Results for single layers: electron affinity and ionisation energy

This table contains 18 single layers. Their electron affinity and ionisation energy were not taken from experiment but calculated with HSE06@PBE in GPAW 26.7.0. Prior to these calculations, all structures were relaxed with PBEsol.

```
crystal      electron affinity (eV)  ionisation energy (eV)
Hf3Se2S4                       4.68                    6.32
YBiCl2O2                       2.66                    7.63
MgBi2Se4                       4.04                    5.38
Hf2SnO6                        4.07                    9.30
WSe2                           3.09                    5.23
MgPbO2                         2.56                    5.29
ZrPtSe4                        4.62                    5.30
GeSb2Te4                       3.86                    4.85
Bi3SbSe6                       4.80                    6.03
BiSb3Te4Se2                    4.13                    5.15
ZrHfS4                         4.84                    6.89
MoCl3                          4.20                    5.83
BiI3                           3.61                    6.91
ZrHfO4                         2.53                    9.06
BAs                            3.92                    5.11
ZrHf2Se6                       4.61                    5.86
ZrPt3Se8                       4.56                    5.75
SnO                            2.72                    6.01
```

Among the listed crystals, the electron affinity of ZrHfS4 is largest and that of ZrHfO4 is smallest, with 4.84 eV and 2.53 eV respectively. When the crystals are ordered by ionisation energy, the values of the electron affinity show no clear trend. When the table is divided into the 5 crystals that contain oxygen and the rest, mean values of the electron affinity of 2.91 eV and 4.23 eV are found.